Computed maximum gap near the Fermi level and maximum atomic spin moment across nitrogen-doped crystals

Each of the 16 nitrogen-doped crystals in the table was calculated with r2SCAN in VASP, and the columns give the resulting maximum gap near the Fermi level and maximum atomic spin moment. Before these calculations, all structures had been relaxed with PBEsol.

```
crystal    crystal structure                                                             defect  max. gap near the Fermi level (eV)  max. spin moment of an atom (μB)
HfO2                P4_2/mnm                                          N-doped, cell of 24 atoms                                 2.6                               0.5
Mg2ZnO3                P-3m1  N-doped, +3% biaxial strain in the (0001) plane, cell of 24 atoms                                 2.8                               0.4
BaCaTi2O6               Amm2                                          N-doped, cell of 30 atoms                                 1.1                               0.5
Ca3SiO5                  R3m                                          N-doped, cell of 27 atoms                                 3.6                               0.5
SiO2                      P1                                          N-doped, cell of 24 atoms                                 3.6                               0.6
YTaO4                   P2/c                                          N-doped, cell of 24 atoms                                 2.6                               0.5
GeSnO4                  Cmmm                                          N-doped, cell of 24 atoms                                 1.7                               0.6
VO2                     Pnma                                          N-doped, cell of 24 atoms                                 0.9                               1.1
LaTa3O9                 C2/m                                          N-doped, cell of 26 atoms                                 1.5                               0.5
HfC                   P6_3mc                                          N-doped, cell of 32 atoms                                 0.7                               0.1
In2PO5                   P-1                                          N-doped, cell of 32 atoms                                 1.2                               0.2
SnSiO4                  P2_1                                          N-doped, cell of 24 atoms                                 2.1                               0.6
GdTaO4                  C2/c                                          N-doped, cell of 24 atoms                                 2.5                               6.8
ZnO                 P4_2/mnm                                          N-doped, cell of 32 atoms                                 0.8                               0.4
MgZnO2                    Pm                                          N-doped, cell of 24 atoms                                 2.3                               0.4
SrBi2O6                P-31m                                          N-doped, cell of 27 atoms                                 1.5                               0.7
```

The 3 crystals that contain silicon have a mean maximum gap near the Fermi level of 3.1 eV, the others a mean of 1.7 eV. The maximum atomic spin moment does not follow the maximum gap near the Fermi level in any clear way here.